## Crystals that contain nitrogen: maximum zone-centre phonon frequency without LO shift, minimum optical phonon frequency and volume per atom

We start with a table of 7 crystals that contain nitrogen. Its columns show the maximum zone-centre phonon frequency without LO shift, minimum optical phonon frequency and volume per atom, each calculated with UPET 0.3.1 at the PET-OMat-S level.

| crystal | max. phonon at Γ, no LO shift (cm⁻¹) | min. optical phonon at Γ (cm⁻¹) | volume per atom (Å³) |
|---|---|---|---|
| Zr5CN4 (I4/m) | 561.4 | 158 | 12.33 |
| CrMo3N4 (P-3m1) | 590.5 | 120 | 9.67 |
| ZrHfTi2N4 (P2/m) | 545.4 | 120 | 10.81 |
| Ni2BrN (P3m1) | 677.6 | -55 | 14.43 |
| Ga3As2N5 (I-4m2) | 571.1 | -250 | 13.44 |
| YScB2N4 (P2/m) | 820.6 | -554 | 10.15 |
| AlC2N (Pmm2) | 1011.7 | -561 | 8.35 |

The minimum optical phonon frequency ranges from -561 cm⁻¹ for AlC2N up to 158 cm⁻¹ for Zr5CN4. As a rule, crystals with a higher maximum zone-centre phonon frequency without LO shift have a lower minimum optical phonon frequency, though there are exceptions.

Compare Zr5CN4 with ZrHfTi2N4. Although Zr5CN4 has the higher maximum zone-centre phonon frequency without LO shift of the two (561.4 cm⁻¹ and 545.4 cm⁻¹), its minimum optical phonon frequency of 158 cm⁻¹ is higher than the 120 cm⁻¹ of ZrHfTi2N4. Although Zr5CN4 and Ga3As2N5 are almost level in maximum zone-centre phonon frequency without LO shift (561.4 cm⁻¹ against 571.1 cm⁻¹), the minimum optical phonon frequency of Zr5CN4 is 158 cm⁻¹ and that of Ga3As2N5 is -250 cm⁻¹. Look out for any negative numbers in this table. By convention, a negative phonon frequency represents an imaginary one, and that means the structure is not stable as it stands.